# Crystals of space group P31m, with calculated formation energy and static permittivity

For 10 crystals of space group P31m, the formation energy and static permittivity were calculated with PBE in VASP and collected in the table below.

| crystal | formation energy (eV/atom) | static relative permittivity |
|---|---|---|
| AlB5N6 | −1.10 | 8 |
| ZnBe5O6 | −2.50 | 8 |
| Li3Al2GaO6 | −2.29 | 9 |
| Zn5CdS6 | −0.77 | 9 |
| Al5InN6 | −1.14 | 10 |
| AlGa5N6 | −0.62 | 10 |
| Al5GaP6 | −0.59 | 11 |
| Si5SnC6 | −0.06 | 11 |
| Al3Ga2InP6 | −0.48 | 12 |
| Si5PbC6 | 0.07 | 13 |

Si5PbC6 showed the highest formation energy in the table (0.07 eV/atom), while the lowest formation energy, −2.50 eV/atom, was found for ZnBe5O6. Crystals with a higher static permittivity tended to have a higher formation energy as well. An exception was Li3Al2GaO6: its static permittivity of 9 was higher than the 8 of AlB5N6, yet its formation energy, −2.29 eV/atom, was lower than that of AlB5N6, −1.10 eV/atom.